For 10 films with (001) faces, the table gives work function, mean nearest-neighbour distance and density of states near the Fermi level as calculated with LDA in GPAW 26.7.0.

```
crystal         crystal structure                     film  work function (eV)  mean nearest-neighbour distance (Å)  DOS within 0.2 eV of the Fermi level (states/eV per atom)
CuS2(001)                    Pa-3                    8.6 Å                 5.4                               2.1357                                                       0.55
Ru(001)                       fcc                    5.6 Å                 5.3                               2.5942                                                       1.65
AgPtMo2(001)                    –  10 Å, Ag at the surface                 5.2                               2.6865                                                       1.08
PtMo2Ge(001)                    –  10 Å, Ge at the surface                 4.9                               2.7058                                                       0.70
Be3Cu(001)                   C2/m                   12.8 Å                 4.7                               2.1686                                                       0.18
MoSi2(001)                 I4/mmm                   15.6 Å                 4.6                               2.5410                                                       0.26
Ta2V3Si10(001)                  –  10 Å, Ta at the surface                 4.1                               2.4676                                                       0.64
Ta3Nb2(001)                  C2/m                   15.4 Å                 4.0                               2.7323                                                       1.14
Nb(001)                       bcc                    9.8 Å                 3.9                               2.7359                                                       1.02
LiZn(001)                   Fd-3m                    7.4 Å                 3.5                               2.5470                                                       0.49
```

In most cases, the density of states near the Fermi level is higher where the mean nearest-neighbour distance is larger. Nb(001) runs against this: its mean nearest-neighbour distance is larger than that of Ru(001) (2.7359 Å against 2.5942 Å), yet its density of states near the Fermi level, 1.02 states/eV per atom, is lower than the 1.65 states/eV per atom of Ru(001).

Likewise, MoSi2(001) has a larger mean nearest-neighbour distance than CuS2(001) (2.5410 Å vs. 2.1357 Å), and still the density of states near the Fermi level of MoSi2(001), 0.26 states/eV per atom, is lower than that of CuS2(001), 0.55 states/eV per atom. With 2.7359 Å, Nb(001) has the largest mean nearest-neighbour distance in the table, while CuS2(001) has the smallest, 2.1357 Å.